The volume per atom and density of 10 crystals that contain gold are given in the table. All of them were obtained from calculations with PBE+D3(BJ) in Quantum ESPRESSO.

```
crystal               volume per atom (Å³)  density (g/cm³)
AlAuBr4 (Cmmm)                       27.48             5.47
Au4NF (P-43m)                        18.74            12.12
AuBr (P4_2/ncm)                      27.22             8.45
AuO2 (fluorite)                      11.48            11.04
Au2ICl (P4mm)                        25.19             9.17
In2Au (antifluorite)                 23.65             9.98
Au4PF (P-43m)                        22.48            10.31
Au4AsF (P-43m)                       24.21            10.08
In2AuBi2 (I4mm)                      25.80            10.87
Au2BrCl (I-4m2)                      26.21             8.07
```

On the whole, the density goes down as the volume per atom goes up: where the volume per atom is larger, the density is mostly lower. The tendency does not hold for In2AuBi2 and In2Au. Although In2AuBi2 has a larger volume per atom (25.80 Å³ against 23.65 Å³), its density (10.87 g/cm³) is higher than that of In2Au (9.98 g/cm³). In2AuBi2 is denser than In2Au even with its larger volume per atom. The whole explanation is atomic mass: the mean for In2AuBi2 is 168.91 u, for In2Au it is 142.20 u. Density being mean atomic mass over volume per atom, the heavier atoms decide it.